VASP 6.6.1 was used to compute the ionisation energy, electron affinity, surface energy and maximum atomic spin moment of 6 films with (100) faces with PBE. The table collects the results.

```
crystal         crystal structure    film  ionisation energy (eV)  electron affinity (eV)  surface energy (J/m²)  max. spin moment of an atom (μB)
MnCdS2(100)                Pmn2_1   4.1 Å                     5.1                    4.09                   0.33                               4.3
BaFe2P2O8(100)                P-1   4.0 Å                     4.9                    4.03                   0.42                               3.5
YCrO3(100)                   Pnma   5.6 Å                     4.0                    3.36                   1.36                               2.7
CaMnO3(100)                  Pnma  10.7 Å                     5.5                    5.12                   0.90                               2.7
MgCoO2(100)                Pmn2_1   6.6 Å                     3.9                    3.86                   0.96                               2.5
YTiO3(100)                   Pnma   5.7 Å                     3.3                    3.07                   1.10                               0.6
```

Sort the crystals by ionisation energy, and the maximum atomic spin moment mostly climbs along with it. Not every crystal fits. CaMnO3(100) has a higher ionisation energy than BaFe2P2O8(100), 5.5 eV against 4.9 eV. Yet its maximum atomic spin moment is smaller, 2.7 μB against 3.5 μB. MnCdS2(100) has the largest maximum atomic spin moment in the table, at 4.3 μB. YTiO3(100) has the smallest, at 0.6 μB.